Results for crystals of four elements: mean nearest-neighbour distances

This entry records the mean nearest-neighbour distances of 15 crystals of four elements. The values came from LDA calculations run in CP2K 2026.2. The column for mean atomic mass came from the chemical formula alone, not from any calculation.

```
crystal            mean nearest-neighbour distance (Å)  mean atomic mass (u)
BiSb3Te3Se3 (R3m)                                 2.95                 119.4
Cd4HgTe4S (Imm2)                                  2.68                 119.3
ZnHg5SeS5 (P2)                                    2.44                 109.0
In4Te2SeS (Fmm2)                                  2.81                 103.2
Mg4SnTe4Se (R3m)                                  2.92                  80.5
AlGePbH (P3m1)                                    2.09                  77.0
Ga3InAs2P2 (P3m1)                                 2.40                  67.0
CdAgAsO4 (Cmcm)                                   1.85                  51.3
MgZn2CdS4 (Cm)                                    2.34                  49.5
CaZnSnO3 (P4mm)                                   2.10                  45.4
Mg3ZnTeS3 (Amm2)                                  2.41                  45.3
MgCdSi2P4 (I-4)                                   2.31                  39.6
InCuH2O2 (C2)                                     1.37                  35.4
Al5GaP3N3 (Cm)                                    2.04                  28.3
MgZnAl4O8 (F-43m)                                 1.90                  23.3
```

The table showed a tendency for the mean atomic mass to be higher in crystals whose mean nearest-neighbour distance was larger. Mg3ZnTeS3 and AlGePbH were one exception. Although Mg3ZnTeS3 had the larger mean nearest-neighbour distance (2.41 Å, against 2.09 Å for AlGePbH), its mean atomic mass of 45.3 u was lower than the 77.0 u of AlGePbH. The comparison of MgCdSi2P4 with CdAgAsO4 likewise gave an exception. With 2.31 Å, MgCdSi2P4 had the larger mean nearest-neighbour distance (1.85 Å for CdAgAsO4), but its mean atomic mass (39.6 u) was lower than that of CdAgAsO4 (51.3 u). The mean nearest-neighbour distance of ZnHg5SeS5 (2.44 Å) was close to that of Ga3InAs2P2 (2.40 Å). Their mean atomic mass still differed clearly, at 109.0 u against 67.0 u.